Computed surface energy and mean nearest-neighbour distance for films with (001) faces

The table lists the surface energy and mean nearest-neighbour distance of 9 films with (001) faces. All values were calculated with SevenNet-l3i5 in SevenNet 0.13.0.

```
crystal,crystal structure,film,surface energy (J/m²),mean nearest-neighbour distance (Å)
RuAs(001),Pnma,9.5 Å,1.0,2.483
YNbO4(001),P2/c,10.6 Å,0.8,1.972
PbSe(001),rock salt,6.2 Å,0.1,2.834
AgBr(001),rock salt,5.8 Å,0.1,2.810
FeAgAs(001),P4/nmm,18.3 Å,0.4,2.531
GaInO3(001),C2/m,11.8 Å,1.2,1.914
Sb3N5(001),Cmcm,15.6 Å,1.3,2.058
CaSe(001),rock salt,17.9 Å,0.3,2.954
PdTeSe(001),C2/m,5.8 Å,0.2,2.546
```

The mean nearest-neighbour distance ranges from 1.914 Å for GaInO3(001) to 2.954 Å for CaSe(001). Crystals with a larger mean nearest-neighbour distance mostly have a lower surface energy. Compare CaSe(001) with AgBr(001). CaSe(001) has a mean nearest-neighbour distance of 2.954 Å, AgBr(001) one of 2.810 Å. Still, CaSe(001) has a higher surface energy, with 0.3 J/m² against 0.1 J/m².